## Calculated density and c-axis Drude plasma energy of crystals that contain titanium

For 8 crystals that contain titanium, the following table gives the density and c-axis Drude plasma energy. All values were calculated with PBEsol, using VASP 6.6.1.

| crystal | density (g/cm³) | c-axis Drude plasma energy (eV) |
|---|---|---|
| TiAl (P4/nmm) | 3.860 | 4.285 |
| TiAlCoCu (P4mm) | 6.473 | 3.694 |
| Ti2MoCN2 (P3m1) | 6.648 | 5.341 |
| TiIn2 (I4/mmm) | 7.457 | 2.662 |
| TiTaC2 (P-4m2) | 7.871 | 4.687 |
| Ti2AlW (P4/mmm) | 8.073 | 3.415 |
| Ti2TaC3 (P-3m1) | 8.412 | 5.406 |
| TiPd2 (I4/mmm) | 9.687 | 3.230 |

There is no obvious connection here between density and c-axis Drude plasma energy.